Crystals of space group Pm that contain selenium: volume per atom and formation energy

The volume per atom and formation energy given here for 13 crystals of space group Pm that contain selenium are computed values. They come from LDA calculations carried out with SIESTA 5.4.2. The calculations do not establish that each crystal can be made. Some of the crystals exist only on paper.

```
crystal         volume per atom (Å³)  formation energy (eV/atom)
TaPtSeS3                        18.8                       −0.79
NbWMo2Se5S3                     19.1                       −0.88
Ti2W2Se7S                       19.6                       −0.88
ReW2MoSe8                       20.2                       −0.44
TaInSe2S2                       22.4                       −0.76
ZrMoTe2Se2                      23.5                       −0.66
HfPtTe2Se2                      24.0                       −0.65
ZrHfTeSe3                       24.9                       −1.26
Al2Ga2In4Se5S3                  25.0                       −0.64
Sb4Te2SeS3                      26.3                       −0.29
Sb4Te2Se3S                      27.5                       −0.26
Nb2Bi2Te3Se5                    27.6                       −0.39
Ga2In6Te3Se5                    29.3                       −0.40
```

- In this table, formation energy and volume per atom mostly rise together. A few crystals may depart from this.
- An example against the trend is ReW2MoSe8. Its formation energy of −0.44 eV/atom exceeds the −1.26 eV/atom of ZrHfTeSe3. Its volume per atom of 20.2 Å³ is nonetheless smaller than that of ZrHfTeSe3, which is 24.9 Å³.
- Sb4Te2SeS3 and Ga2In6Te3Se5 likewise depart from the tendency. Of the two, Sb4Te2SeS3 has the higher formation energy (−0.29 eV/atom against −0.40 eV/atom). Its volume per atom (26.3 Å³) is still smaller than that of Ga2In6Te3Se5 (29.3 Å³).